Below are 12 crystals of the Cu3Au type. For each, lattice parameter a, elastic constant C44, density of states near the Fermi level and Young's modulus were computed with PBEsol in VASP 6.6.1.

```
crystal  a (Å)  C44 (GPa)  DOS within 0.2 eV of the Fermi level (states/eV per atom)  Young's modulus (GPa)
MnCo3    3.436     221.03                                                       1.39                    382
ScIr3    3.899     184.70                                                       1.02                    332
AuRh3    3.856     126.88                                                       2.00                    261
ThRh3    4.070      96.59                                                       0.85                    227
Ti3Sn    4.109      92.72                                                       1.38                     99
ZrAl3    4.073      79.91                                                       0.44                    176
Fe3Sb    3.762      73.90                                                       1.19                    123
HgPd3    3.977      64.79                                                       0.99                    114
ZrCd3    4.344      58.82                                                       0.79                     97
Ag3Sb    4.200      26.61                                                       0.27                     72
CaPb3    4.866      23.28                                                       0.38                     50
NaPb3    4.849      17.45                                                       0.51                     36
```

MnCo3 has the highest Young's modulus in the table, 382 GPa. NaPb3 has the lowest Young's modulus, 36 GPa. Where the elastic constant C44 is higher, the Young's modulus is mostly higher too. Exceptions exist. Take Ti3Sn: its elastic constant C44, 92.72 GPa, is higher than that of Fe3Sb, 73.90 GPa. Yet its Young's modulus, 99 GPa, is lower than that of Fe3Sb, 123 GPa.